Crystals of three elements: maximum zone-centre phonon frequency without LO shift and elastic constant C13

All values in the table below are results of calculations with optB88-vdW in SIESTA. They give the maximum zone-centre phonon frequency without LO shift and elastic constant C13 of 8 crystals of three elements.

```
crystal           max. phonon at Γ, no LO shift (cm⁻¹)  C13 (GPa)
NbSiC2 (P6_3mc)                                  696.6     109.66
BaSrF4 (R-3m)                                    312.6      55.98
Mg3Se2S (I-4m2)                                  359.9      43.59
Al3Sb2As (I-4m2)                                 346.5      40.37
Zn4TeSe3 (R3m)                                   243.3      38.71
Al3BiSb2 (I-4m2)                                 319.2      33.59
In2SeS (R3m)                                     256.7      16.01
ZrSeS (P3m1)                                     302.4      10.97
```

A higher elastic constant C13 goes, as a rule, with a higher maximum zone-centre phonon frequency without LO shift. Of BaSrF4 and Al3Sb2As, it is BaSrF4 that has the higher elastic constant C13 (55.98 GPa, against 40.37 GPa for Al3Sb2As). Its maximum zone-centre phonon frequency without LO shift, however, is lower: 312.6 cm⁻¹ against 346.5 cm⁻¹. The tendency is also violated by Zn4TeSe3 relative to ZrSeS. With 38.71 GPa, the elastic constant C13 of Zn4TeSe3 is higher than the 10.97 GPa of ZrSeS, whereas the maximum zone-centre phonon frequency without LO shift of Zn4TeSe3 is lower, at 243.3 cm⁻¹ against 302.4 cm⁻¹. A mean elastic constant C13 of 27.32 GPa is found for the 4 crystals that contain selenium, and one of 59.90 GPa for the rest. Of all crystals listed, NbSiC2 has the highest elastic constant C13 (109.66 GPa) and ZrSeS the lowest (10.97 GPa).